## Results for films with (0001) faces: mean nearest-neighbour distance and surface energy

Listed below are 9 films with (0001) faces with their mean nearest-neighbour distance and surface energy. All values were computed with rigid-ion Morse using LAMMPS.

```
crystal         crystal structure    film  mean nearest-neighbour distance (Å)  surface energy (J/m²)
Al2O3(0001)                  R-3c  13.1 Å                                 1.77                   2.73
SiO2(0001)                 P3_221  16.4 Å                                 1.57                   2.59
MgTiO3(0001)                  R-3  14.0 Å                                 1.87                   2.23
MgSnO3(0001)                  R-3  14.3 Å                                 2.01                   0.98
TiZnO3(0001)                  R-3   9.4 Å                                 1.93                   0.98
MgO(0001)                P6_3/mmc   6.3 Å                                 2.02                   0.88
ZnSnO3(0001)                  R-3  18.7 Å                                 2.00                   0.87
Li2MnO2(0001)               P-3m1   5.2 Å                                 2.02                   0.69
Ti3Zn2O8(0001)               R-3m   4.7 Å                                 1.95                   0.69
```

Dividing the table by whether the crystals contain zinc gives 3 crystals with a mean surface energy of 0.85 J/m² and a remainder with a mean of 1.68 J/m². The mean nearest-neighbour distance and the surface energy broadly move in opposite directions across the table. An exception is MgO(0001). With a larger mean nearest-neighbour distance than Ti3Zn2O8(0001) (2.02 Å and 1.95 Å), it has the higher surface energy (0.88 J/m² and 0.69 J/m²).